Listed: band gap and mean nearest-neighbour distance of 11 single layers that contain sulfur. All values were calculated with LDA in SIESTA 5.4.2.

\begin{tabular}{lrr}
\hline
crystal & band gap (eV) & mean nearest-neighbour distance (Å) \\
\hline
BiSbTe2S & 1.2 & 2.9202 \\
Ga2SeS & 2.4 & 2.3885 \\
Bi2S2O & 0.9 & 2.5062 \\
ZrPtTe2S2 & 0.0 & 2.5233 \\
Pt2SnSe3S3 & 1.0 & 2.4369 \\
NbS2 & 0.0 & 2.4559 \\
TiSeS & 0.0 & 2.4352 \\
NbPtTe2S2 & 0.0 & 2.4989 \\
VS2 & 0.0 & 2.3163 \\
TaS2 & 0.0 & 2.4422 \\
ZnAl2S4 & 0.0 & 2.2687 \\
\hline
\end{tabular}

The mean nearest-neighbour distance does not follow the band gap in any clear way here.